Crystals of space group Pm: effective electron mass and band gap

For 7 crystals of space group Pm, we calculated effective electron mass and band gap with LDA, using SIESTA. The results are given in the following table. The geometries were taken from an earlier relaxation with PBE. Note on the table: the mean atomic mass follows from the formula and is not an output of the calculations.

```json
[
  {"crystal": "V3In3N8", "electron mass (mₑ)": 1.32, "mean atomic mass (u)": 44, "band gap (eV)": 1.24},
  {"crystal": "Ta3B3N8", "electron mass (mₑ)": 1.16, "mean atomic mass (u)": 49, "band gap (eV)": 0.76},
  {"crystal": "Ba2SrTi3O9", "electron mass (mₑ)": 0.78, "mean atomic mass (u)": 43, "band gap (eV)": 2.15},
  {"crystal": "WSnO5", "electron mass (mₑ)": 0.49, "mean atomic mass (u)": 55, "band gap (eV)": 0.32},
  {"crystal": "B3As3N8", "electron mass (mₑ)": 0.40, "mean atomic mass (u)": 26, "band gap (eV)": 0.86},
  {"crystal": "ScAl2GaN4", "electron mass (mₑ)": 0.32, "mean atomic mass (u)": 28, "band gap (eV)": 3.15},
  {"crystal": "ScAlGa2As4", "electron mass (mₑ)": 0.05, "mean atomic mass (u)": 64, "band gap (eV)": 0.51}
]
```

For these crystals, knowing the band gap says little about the effective electron mass. Of all entries, ScAlGa2As4 shows the smallest effective electron mass, 0.05 mₑ, and V3In3N8 the largest, 1.32 mₑ.